Calculations with WC, carried out in Elk, provide the band gaps of the 8 crystals that contain gallium listed in the table below. The crystal structures used in these calculations had previously been relaxed with PBE. Whereas the other quantities were calculated, the mean atomic mass is fixed by the chemical formula.

```
crystal     structure  band gap (eV)  mean atomic mass (u)
AlGaCu2O4       P-3m1          1.158                  36.0
AlGaAsP    I2_12_12_1          1.212                  50.7
GaAlAs2         P-4m2          0.738                  61.6
Ga2SbP           R-3m          0.000                  73.0
GaAlSb2         P-4m2          0.259                  85.1
GaSb            I-4m2          0.000                  95.7
LuGaGe          P-6m2          0.000                 105.8
GaInSb2         P-4m2          0.000                 107.0
```

A tendency can be observed for the mean atomic mass to be lower in crystals whose band gap is larger, though not without exceptions. Compared with AlGaCu2O4, AlGaAsP has the larger band gap (1.212 eV against 1.158 eV) and nevertheless the higher mean atomic mass (50.7 u against 36.0 u), contrary to the tendency. The 4 crystals that contain aluminium have a mean band gap of 0.842 eV, against 0.000 eV for the remaining crystals. Band gaps calculated with WC are usually smaller than measured values.